The following 10 zinc-doped crystals that contain copper are listed with their substitution energy and distance to the site's neighbours, as calculated with r2SCAN in the program VASP.

```
crystal,crystal structure,defect,substitution energy (eV),mean distance to neighbours (Å)
Cu,fcc,"Zn-doped, cell of 27 atoms",-0.178,2.547
CuAu3,Cu3Au type,"Zn-doped, cell of 32 atoms",-0.436,2.852
AlCuO2,R-3m,"Zn-doped, cell of 28 atoms",0.785,1.993
Cu3PTe4,I-42m,"Zn-doped, cell of 32 atoms",-0.273,2.664
Cu3Sn,P6_3/mmc,"Zn-doped, cell of 24 atoms",-0.144,2.637
SrCu2As2,I4/mmm,"Zn-doped, cell of 25 atoms",0.006,2.513
Cu4Pd,P4_2/m,"Zn-doped, cell of 40 atoms",-0.660,2.618
AlInCu2O4,R-3m,"Zn-doped, cell of 32 atoms",4.163,2.142
NaCu2,cubic Laves,"Zn-doped, cell of 24 atoms",-0.356,2.547
Cu2O,Pn-3m,"Zn-doped, cell of 24 atoms",0.376,1.960
```

Of the crystals in the table, Zn-doped CuAu3 has the largest distance to the site's neighbours at 2.852 Å, and Zn-doped Cu2O has the smallest, at 1.960 Å. Crystals with a higher substitution energy tend to have a smaller distance to the site's neighbours. Zn-doped Cu3Sn and Zn-doped NaCu2 go against this tendency. The substitution energy of Zn-doped Cu3Sn is higher (-0.144 eV against -0.356 eV), while its distance to the site's neighbours is larger: 2.637 Å against 2.547 Å. Zn-doped Cu3PTe4 is another exception: it has the higher substitution energy (-0.273 eV against -0.660 eV for Zn-doped Cu4Pd), yet its distance to the site's neighbours is larger, at 2.664 Å compared with 2.618 Å. The 3 crystals that contain oxygen have a mean distance to the site's neighbours of 2.032 Å, compared with 2.625 Å for the others.

Defect energies here are for neutral defects, with atoms exchanged with the pure elements.